Computed surface energy and mean nearest-neighbour distance for a set of films that contain cobalt

The table below lists the surface energy and mean nearest-neighbour distance of 11 films that contain cobalt, calculated with SevenNet-l3i5 in SevenNet 0.13.0.

<table>
<tr><th>crystal</th><th>crystal structure</th><th>film</th><th>surface energy (J/m²)</th><th>mean nearest-neighbour distance (Å)</th></tr>
<tr><td>Sc2Co(101)</td><td>I4/mcm</td><td>6.3 Å</td><td>0.838</td><td>2.48</td></tr>
<tr><td>Al2CoRu(110)</td><td>P4/mmm</td><td>10.3 Å</td><td>2.105</td><td>2.47</td></tr>
<tr><td>Ti2MnCo(110)</td><td>P4/mmm</td><td>4.2 Å</td><td>2.006</td><td>2.47</td></tr>
<tr><td>CoRu(11-20)</td><td>R-3m</td><td>6.4 Å</td><td>2.784</td><td>2.47</td></tr>
<tr><td>Al3Co2Ag2(010)</td><td>Cm</td><td>4.3 Å</td><td>1.572</td><td>2.42</td></tr>
<tr><td>ZrCo6Ge6(10-11)</td><td>P6/mmm</td><td>3.8 Å</td><td>1.215</td><td>2.35</td></tr>
<tr><td>CoIrSi2(001)</td><td>P2_1</td><td>9.2 Å</td><td>1.165</td><td>2.35</td></tr>
<tr><td>CoNiSiGe(001)</td><td>P2_1</td><td>4.6 Å</td><td>0.901</td><td>2.35</td></tr>
<tr><td>Co6Cu(11-20)</td><td>R-3m</td><td>3.7 Å</td><td>2.299</td><td>2.32</td></tr>
<tr><td>Co2SiGe(001)</td><td>P2_1</td><td>4.5 Å</td><td>1.651</td><td>2.31</td></tr>
<tr><td>CoReP(010)</td><td>Pnma</td><td>5.6 Å</td><td>1.755</td><td>2.27</td></tr>
</table>

In terms of mean nearest-neighbour distance, the extremes are Sc2Co(101) (2.48 Å) and CoReP(010) (2.27 Å). No clear trend links the surface energy to the mean nearest-neighbour distance across this set.